# Table of Debye temperature, density of states near the Fermi level and elastic constant C12 for crystals that contain calcium

This update covers 8 crystals that contain calcium, with the Debye temperature, density of states near the Fermi level and elastic constant C12 of each calculated with r2SCAN in VASP 6.6.1.

```
crystal	structure	elastic Debye temperature (K)	DOS within 0.2 eV of the Fermi level (states/eV per atom)	C12 (GPa)
CaWO3	cubic perovskite	402	0.32	110.47
CaMoO3	cubic perovskite	548	0.35	115.21
CaIn	CsCl type	250	0.44	30.77
CaPd2	cubic Laves	291	0.50	85.00
CaTl3	Cu3Au type	134	0.53	29.54
CaCd3	Cu3Au type	186	0.54	35.62
Ca6SiSnN2	Fm-3m	421	0.75	38.94
SrCa3	Cu3Au type	185	1.23	13.80
```

The density of states near the Fermi level ranges from 0.32 states/eV per atom for CaWO3 up to 1.23 states/eV per atom for SrCa3. On the whole, the density of states near the Fermi level goes down as the elastic constant C12 goes up, although some crystals may not fit the trend. Compare Ca6SiSnN2 with CaIn. The elastic constant C12 is higher for Ca6SiSnN2 (38.94 GPa against 30.77 GPa), but the density of states near the Fermi level of Ca6SiSnN2 is higher (0.75 states/eV per atom against 0.44 states/eV per atom).